In this example, GPAW and PBEsol were used to calculate the degree of spin polarisation near the Fermi level and net spin moment per atom for 9 crystals of two elements, and the results are collected in the table below. For the geometry, the structures were taken as relaxed earlier with PBE. The mean atomic mass in the table is not a calculated result. It follows directly from the chemical formula.

```
crystal    structure  degree of spin polarisation (%)  net moment per atom (μB)  mean atomic mass (u)
VO2           rutile                            92.45                      0.33                 27.65
FeRh       CsCl type                            78.68                      2.11                 79.38
CoPd            R-3m                            74.58                      1.09                 82.68
Co2Au         I4/mmm                            66.83                      1.15                104.95
In2Co3          R-3m                            61.42                      0.75                 81.29
FeNi            C2/m                            60.89                      1.63                 57.27
FeCo9          P-6m2                            58.88                      1.67                 58.62
ScCo2    cubic Laves                            48.77                      0.58                 54.27
Co7Ru           Cmm2                            12.89                      1.31                 64.20
```

It is worth checking whether degree of spin polarisation near the Fermi level and mean atomic mass are related. For these crystals, no clear link can be seen. Here is another way to group the data. Taking only the 6 crystals that contain cobalt, the mean degree of spin polarisation near the Fermi level is 53.90 %. All the others give 77.34 %.